For 6 crystals that contain gallium, the table reports the volume per atom and elastic constant C13 as calculated with PBEsol in VASP.

```
crystal     structure  volume per atom (Å³)  C13 (GPa)
Al4GaSb5          R3m                 29.19      28.65
AlGa2InAs4      P-4m2                 24.06      49.49
Ga3Co          P4/mmm                 14.44      53.72
AlGa2PN2         P3m1                 13.67      70.88
GaInN2         P4/mmm                 11.19     140.08
Zn2GaPN4          I-4                 10.57     156.34
```

Sorting the crystals by volume per atom gives exactly the reverse of the order by elastic constant C13. Averaged over the 3 crystals that contain nitrogen, the volume per atom is 11.81 Å³. The remaining crystals average 22.56 Å³.